Listed below are 7 films that contain sodium together with their electron affinity, ionisation energy and minimum direct gap, as obtained from calculations with PBEsol in GPAW. The crystal structures had been relaxed with r2SCAN beforehand.

```
crystal         crystal structure   film  electron affinity (eV)  ionisation energy (eV)  minimum direct gap (eV)
NaMoO3F(010)               P2_1/m  3.7 Å                   4.335                     7.9                    3.590
NaBiF6(001)                 Fm-3m  8.6 Å                   6.763                     9.7                    2.980
Na2Se(110)           antifluorite  9.7 Å                   2.564                     4.6                    2.109
NaYS2(11-20)                 R-3m  5.9 Å                   2.985                     4.5                    1.557
NaInSe2(11-20)               R-3m  9.9 Å                   4.022                     4.9                    0.901
Na3Sb(0001)              P6_3/mmc  9.5 Å                   2.248                     2.8                    0.598
NaTaN2(11-20)                R-3m  4.7 Å                   3.352                     3.7                    0.345
```

As a rule, though not without exceptions, a larger electron affinity is accompanied by a higher ionisation energy. A counterexample is provided by NaTaN2(11-20) and Na2Se(110). The former has the larger electron affinity, 3.352 eV as opposed to 2.564 eV, but the lower ionisation energy, 3.7 eV as opposed to 4.6 eV. The highest ionisation energy in the table belongs to NaBiF6(001) (9.7 eV), whereas the lowest ionisation energy is found for Na3Sb(0001) (2.8 eV).